The following table gives calculated values of lattice parameter c and degree of spin polarisation near the Fermi level for 10 crystals of the WC type. The calculations were carried out in GPAW 26.7.0 at the PBEsol level.

| crystal | c (Å) | degree of spin polarisation (%) |
|---|---|---|
| AgRu | 4.724 | 0 |
| VMn | 4.317 | 5 |
| FeCo | 3.887 | 10 |
| CoMo | 4.168 | 11 |
| VC | 2.659 | 11 |
| MgCo | 4.257 | 64 |
| CoCu | 4.179 | 66 |
| CdCo | 4.420 | 74 |
| NiPt | 4.188 | 75 |
| NiPd | 4.179 | 82 |

Across this table, the lattice parameter c and the degree of spin polarisation near the Fermi level show no clear relation to each other. The calculated degree of spin polarisation near the Fermi level reaches its largest value for NiPd, namely 82 %, and its smallest for AgRu, namely 0 %.